Crystals that contain nitrogen compared by effective electron mass and mean nearest-neighbour distance

This table gives calculated values of the effective electron mass and mean nearest-neighbour distance for 8 crystals that contain nitrogen, obtained with r2SCAN in GPAW 26.7.0. Unlike the calculated properties, the mean atomic mass requires nothing beyond the formula.

\begin{tabular}{lrrrr}
\hline
crystal & structure & electron mass (mₑ) & mean nearest-neighbour distance (Å) & mean atomic mass (u) \\
\hline
Mg2ZnN2 & P-3m1 & 0.15 & 2.1189 & 28.40 \\
ScAlN2 & P-6m2 & 0.58 & 2.0339 & 24.99 \\
Sn3N4 & P6\_3/m & 0.11 & 2.0244 & 58.88 \\
Hf5SiN8 & F-43m & 0.32 & 2.0058 & 73.76 \\
InAlN2 & P3m1 & 0.17 & 1.9525 & 42.45 \\
Li2GeN2 & I4/mmm & 0.43 & 1.8554 & 22.90 \\
ZnSiN2 & Pna2\_1 & 0.34 & 1.8143 & 30.37 \\
CaCN2 & R-3m & 0.60 & 1.5361 & 20.03 \\
\hline
\end{tabular}

Sorted by effective electron mass, the crystals fall roughly into the reverse order by mean atomic mass. A larger effective electron mass usually comes with a lower mean atomic mass. Compare Hf5SiN8 (effective electron mass 0.32 mₑ, mean atomic mass 73.76 u) with Mg2ZnN2 (effective electron mass 0.15 mₑ, mean atomic mass 28.40 u). The effective electron mass is larger for Hf5SiN8, but the mean atomic mass is higher, contrary to the tendency. CaCN2 has the largest effective electron mass in the table (0.60 mₑ). The smallest effective electron mass is found for Sn3N4 (0.11 mₑ).